**Maximum gap near the Fermi level, distance to the site's neighbours and change in volume per atom across point defects in crystals that contain silicon**

For 8 point defects in crystals that contain silicon, maximum gap near the Fermi level, distance to the site's neighbours and change in volume per atom were calculated with r2SCAN in VASP 6.6.1 and are tabulated below.

```
crystal    crystal structure                      defect  max. gap near the Fermi level (eV)  mean distance to neighbours (Å)  change in volume (%)
VCoSi           half-Heusler                    12.5% Pd                               0.667                           2.4487                   2.6
SiGe4                   C2/m                      25% As                               0.259                           2.5089                   2.2
Si5Ge7                    R3  Al-doped, cell of 24 atoms                               0.293                           2.4480                   1.0
SiGe2SnO8               C2/m                    12.5% Cl                               1.197                           2.4842                  19.9
ZrSiO4              I4_1/amd                    12.5% Sc                               5.203                           2.2339                   0.1
Si3Ge2                  Imm2  Ga-doped, cell of 30 atoms                               0.398                           2.4088                   0.1
ZrSiC2                   R3m  In-doped, cell of 28 atoms                               1.336                           2.3131                   3.0
SiS2                  P2_1/c  Ge-doped, cell of 36 atoms                               2.949                           2.2295                   0.7
```

Among these crystals, ZrSiO4 with 12.5% Sc shows the largest maximum gap near the Fermi level and SiGe4 with 25% As the smallest, with 5.203 eV and 0.259 eV. A larger maximum gap near the Fermi level tends to go with a smaller distance to the site's neighbours.

SiGe2SnO8 with 12.5% Cl and Al-doped Si5Ge7 run against this trend. The maximum gap near the Fermi level of SiGe2SnO8 with 12.5% Cl is larger (1.197 eV against 0.293 eV), but its distance to the site's neighbours is larger (2.4842 Å against 2.4480 Å). The mean maximum gap near the Fermi level is 0.537 eV for the 4 crystals that contain germanium and 2.539 eV for all others.